This table holds calculated density of states near the Fermi level, work function and mean nearest-neighbour distance for 11 films with (10-10) faces. I ran the calculations in VASP 6.6.1 at the PBE level.

```
crystal          crystal structure                     film  DOS within 0.2 eV of the Fermi level (states/eV per atom)  work function (eV)  mean nearest-neighbour distance (Å)
Ni(10-10)                      hcp                    8.6 Å                                                        1.9               4.947                                 2.44
CoRu(10-10)                  P-3m1                    4.6 Å                                                        1.4               4.826                                 2.47
Ti(10-10)                        –  11 Å, Ti at the surface                                                        1.3               3.502                                 2.64
CoPd(10-10)                   R-3m                    6.2 Å                                                        1.2               4.803                                 2.49
NbReSi(10-10)                P-62m                    5.9 Å                                                        1.0               4.446                                 2.53
ZnNiSn2(10-10)               P-3m1                    3.7 Å                                                        0.7               4.256                                 2.56
NiAuSn2(10-10)               P-3m1                   10.8 Å                                                        0.6               4.315                                 2.63
Zr2TiN3(10-10)               P-3m1                    5.5 Å                                                        0.6               3.583                                 2.04
PtTe2(10-10)             CdI2 type                   14.0 Å                                                        0.4               4.868                                 2.68
HfSi(10-10)              NiAs type                    6.5 Å                                                        0.3               4.475                                 2.66
CoNi2Si6(10-10)              P-3m1                   13.2 Å                                                        0.3               4.756                                 2.30
```

Averaged over the 3 crystals that contain silicon, the density of states near the Fermi level is 0.5 states/eV per atom. For the rest it is 1.0 states/eV per atom. The density of states near the Fermi level and the mean nearest-neighbour distance do not appear to be related in any clear way here.